Calculations with PBEsol in the unnamed code give the substitution energy and maximum gap near the Fermi level listed below for 11 point defects in crystals that contain oxygen.

| crystal | crystal structure | defect | substitution energy (eV) | max. gap near the Fermi level (eV) |
|---|---|---|---|---|
| MgSiO3 | R-3 | Ga-doped, cell of 40 atoms | 5.1 | 5.461 |
| SiO2 | P3_221 | Yb-doped, cell of 27 atoms | 3.2 | 4.910 |
| BaWO4 | I4_1/a | Cs-doped, cell of 24 atoms | 5.7 | 4.573 |
| BaMoO4 | I4_1/a | Na-doped, cell of 24 atoms | 5.8 | 3.942 |
| ZrO2 | P2_1/c | Zn-doped, cell of 24 atoms | 10.5 | 3.511 |
| Al2O3 | C2/m | Er-doped, cell of 60 atoms | 1.4 | 2.529 |
| La2O3 | P-3m1 | Er-doped, cell of 45 atoms | 0.5 | 2.439 |
| La2ScInO6 | P2_1/c | Pb-doped, cell of 40 atoms | 2.9 | 1.812 |
| Y2O3 | Ia-3 | Pd-doped, cell of 40 atoms | 9.2 | 1.388 |
| Na2BiSbO4 | C2 | Cl-doped, cell of 32 atoms | 1.7 | 1.180 |
| Mg2ZnCdO4 | P3m1 | P-doped, cell of 32 atoms | 3.9 | 0.557 |

No clear connection between the substitution energy and the maximum gap near the Fermi level can be seen among these crystals. The largest maximum gap near the Fermi level in the table belongs to Ga-doped MgSiO3, at 5.461 eV, and the smallest to P-doped Mg2ZnCdO4, at 0.557 eV.

The defects are neutral, and their energies refer to atoms exchanged with the pure elements.